### Calculated density and mean nearest-neighbour distance of crystals with the rock-salt structure

The following table reports calculated density and mean nearest-neighbour distance for 12 crystals with the rock-salt structure, obtained with r2SCAN+rVV10 in VASP 6.6.1. The column for the mean atomic mass contains values derived from the chemical formulae, not from the calculations.

| crystal | density (g/cm³) | mean nearest-neighbour distance (Å) | mean atomic mass (u) |
|---|---|---|---|
| NaF | 2.96 | 2.2753 | 20.99 |
| MgO | 3.65 | 2.0933 | 20.15 |
| ScAs | 4.87 | 2.7332 | 59.94 |
| ZrSi | 5.06 | 2.6959 | 59.65 |
| GeO | 5.62 | 2.3565 | 44.31 |
| CdS | 5.96 | 2.7205 | 72.23 |
| SnAs | 6.83 | 2.8652 | 96.82 |
| SnO | 6.91 | 2.5299 | 67.35 |
| SnSb | 6.99 | 3.0561 | 120.23 |
| YbTe | 8.09 | 3.1368 | 150.32 |
| TmSb | 8.20 | 3.0881 | 145.34 |
| HgTe | 9.79 | 3.0307 | 164.09 |

The mean nearest-neighbour distance and the mean atomic mass are positively correlated: where the mean nearest-neighbour distance is larger, the mean atomic mass is usually higher too. Comparing TmSb and HgTe shows a deviation from this behaviour, since TmSb combines a larger mean nearest-neighbour distance (3.0881 Å against 3.0307 Å) with a mean atomic mass that is lower (145.34 u against 164.09 u).